# Band gaps for crystals that contain antimony

We calculated band gaps for 13 crystals that contain antimony. The method was vdW-DF-cx. The program was VASP. The results are listed below. Geometries were taken from a PBEsol relaxation done beforehand. The mean atomic mass follows directly from the formula of each crystal.

| crystal | band gap (eV) | mean atomic mass (u) |
|---|---|---|
| Ge2Sb2Te5 (Cm) | 0.000 | 114.1 |
| CdSnSbI (Pmmn) | 0.000 | 119.9 |
| CdSnSbBr (Pmmn) | 0.000 | 108.2 |
| GeSb2Te3Se (Imm2) | 0.000 | 111.1 |
| Ga3SbAs2 (P3m1) | 0.000 | 80.1 |
| CuAgSi4Sb6 (Cm) | 0.000 | 84.5 |
| Na6BiSb (P-6m2) | 0.146 | 58.6 |
| Ga3SbAsP (Cm) | 0.189 | 72.8 |
| GaAlSb2 (Cm) | 0.391 | 85.1 |
| GaAlSb2 (P-4m2) | 0.423 | 85.1 |
| K5CuSb2 (R-3m) | 0.982 | 62.8 |
| CaPbSb4O12 (P-31m) | 2.475 | 51.5 |
| La2TaSbO8 (Cm) | 3.157 | 59.0 |

A larger band gap tends to go with a lower mean atomic mass. GaAlSb2 (P-4m2) and Na6BiSb run against this tendency. The band gap of GaAlSb2 (P-4m2) is larger, at 0.423 eV against 0.146 eV. Yet its mean atomic mass is higher, at 85.1 u against 58.6 u. GaAlSb2 (Cm) and Ga3SbAs2 are a further exception. GaAlSb2 (Cm) has the larger band gap, at 0.391 eV against 0.000 eV. Its mean atomic mass is still higher, at 85.1 u against 80.1 u.